## Calculation of Debye temperature and bulk modulus for crystals of space group P-31m

Below, 12 crystals of space group P-31m are listed together with their Debye temperature and bulk modulus, which were obtained from MACE-MPA-0 calculations in MACE 0.3.16.

```
crystal         elastic Debye temperature (K)  bulk modulus (GPa)
TiCr2Mo3N6                             791.48              409.87
Al5InAg6O12                            467.93              151.62
LiAlPb2O6                              412.82              132.80
ScGaCu2O4                              438.32              132.06
AlInAg2O4                              399.27              131.99
Sc2GaIn3Cu6O12                         379.79              127.34
Zr10SiSb6As                            371.50              127.02
LiInPb2O6                              362.47              117.13
AlIn5Ag6O12                            316.56              107.95
SnSb2O6                                342.47               93.71
BaNb2O6                                355.83               82.48
Zn2Al7                                 314.28               75.85
```

Crystals with a higher bulk modulus tend to have a higher Debye temperature as well. One exception is given by AlIn5Ag6O12, whose bulk modulus (107.95 GPa) is higher than that of BaNb2O6 (82.48 GPa) while its Debye temperature (316.56 K) is lower than that of BaNb2O6 (355.83 K). Of all entries, TiCr2Mo3N6 has the highest Debye temperature, at 791.48 K, while Zn2Al7 has the lowest, at 314.28 K.